# How crystals that contain silver compare: transverse speed of sound, formation energy and Poisson's ratio

The table lists 13 crystals that contain silver. For each one it gives the transverse speed of sound, formation energy and Poisson's ratio. All values were calculated with SevenNet-l3i5 in SevenNet 0.13.0.

```
crystal             transverse speed of sound (km/s)  formation energy (eV/atom)  Poisson's ratio
LiTa2AgO6 (R32)                                  3.0                     −2.3243           0.2890
Al4Ag3AuO8 (Imm2)                                2.9                     −1.9497           0.3395
AlGaAg2S4 (I-4)                                  2.1                     −0.6427           0.3697
NbAgRu2 (Heusler)                                1.9                      0.1011           0.4208
AgMo3 (Cmmm)                                     1.7                      0.2343           0.4268
Ni3Ag2AuSn2 (Pmm2)                               1.4                     −0.0602           0.4169
InAgO (P4/mmm)                                   1.3                     −0.2264           0.3874
Ag8Sn (I4/mmm)                                   1.2                     −0.0054           0.4191
TaCuAg2Te4 (P-42m)                               1.2                     −0.2677           0.2697
Cs4AgF5 (C2/m)                                   1.1                     −2.3289           0.1859
InCuAgSn (Pmn2_1)                                0.9                      0.0579           0.4477
CoAgBi4 (P2_1/c)                                 0.8                      0.0972           0.4359
Ag2Au6Sn (Imm2)                                  0.6                     −0.0392           0.4733
```

Sort the crystals by Poisson's ratio, and the formation energy mostly climbs along with it. The tendency does not hold for Ag2Au6Sn and NbAgRu2. With 0.4733 against 0.4208, Ag2Au6Sn has the higher Poisson's ratio, but with −0.0392 eV/atom against 0.1011 eV/atom, its formation energy is lower.

Ag2Au6Sn has the highest Poisson's ratio in the table, at 0.4733. Cs4AgF5 has the lowest, at 0.1859. 4 crystals in the table contain tin. Their mean Poisson's ratio is 0.4392. For the rest, it is 0.3472.